The table lists the formation energy, mean nearest-neighbour distance, density of states near the Fermi level and density of 18 crystals that contain antimony, calculated with PBE in GPAW.

```
crystal                    formation energy (eV/atom)  mean nearest-neighbour distance (Å)  DOS within 0.2 eV of the Fermi level (states/eV per atom)  density (g/cm³)
TiSb (rock salt)                                -0.31                                 2.80                                                       1.08              6.4
ZnSiSbP (Pmm2)                                  -0.05                                 2.42                                                       0.16              4.4
ZrSb2 (Fddd)                                    -0.42                                 3.10                                                       0.67              7.9
AuSbS2 (R-3m)                                    0.01                                 2.75                                                       0.28              7.5
Zn4SbAs (P4mm)                                   0.13                                 2.72                                                       0.35              6.4
TaNbSbAs (Imm2)                                 -0.32                                 2.67                                                       0.23             10.0
Ta6AlSb (Pm-3)                                  -0.10                                 2.69                                                       1.17             14.1
Al3SbN2 (P3m1)                                  -0.69                                 2.05                                                       0.20              4.1
AlBSbP (Pmm2)                                    0.09                                 2.21                                                       0.26              4.1
InAuSb2 (C2/m)                                  -0.02                                 2.86                                                       0.48              9.0
Au4SbAs (P4mm)                                   0.10                                 2.74                                                       0.43             13.1
Ru3Sb (Cu3Au type)                               0.30                                 2.79                                                       1.83             11.5
TaSbSe5 (I4mm)                                   0.01                                 2.51                                                       0.46              3.5
InB2Sb3 (Imm2)                                   0.36                                 2.38                                                       0.10              6.0
PbSbO3 (cubic perovskite)                       -1.10                                 2.28                                                       0.15              8.4
SnSb (CsCl type)                                 0.13                                 3.28                                                       0.60              7.3
Hf3Sb (P6_3/mmc)                                -0.22                                 3.09                                                       1.20             12.6
SiSb (rock salt)                                 0.29                                 2.82                                                       0.44              5.5
```

- The highest density of states near the Fermi level in the table is found for Ru3Sb (1.83 states/eV per atom), the lowest for InB2Sb3 (0.10 states/eV per atom).
- The density of states near the Fermi level and the mean nearest-neighbour distance tend to rise together, with a higher density of states near the Fermi level usually accompanied by a larger mean nearest-neighbour distance.
- The tendency does not hold for Ta6AlSb compared with SiSb. With density of states near the Fermi level values of 1.17 states/eV per atom and 0.44 states/eV per atom, their mean nearest-neighbour distances are 2.69 Å and 2.82 Å, so the mean nearest-neighbour distance of Ta6AlSb is smaller.
- A further exception is found for Ru3Sb and SnSb: Ru3Sb has the higher density of states near the Fermi level (1.83 states/eV per atom against 0.60 states/eV per atom), yet its mean nearest-neighbour distance is smaller (2.79 Å against 3.28 Å).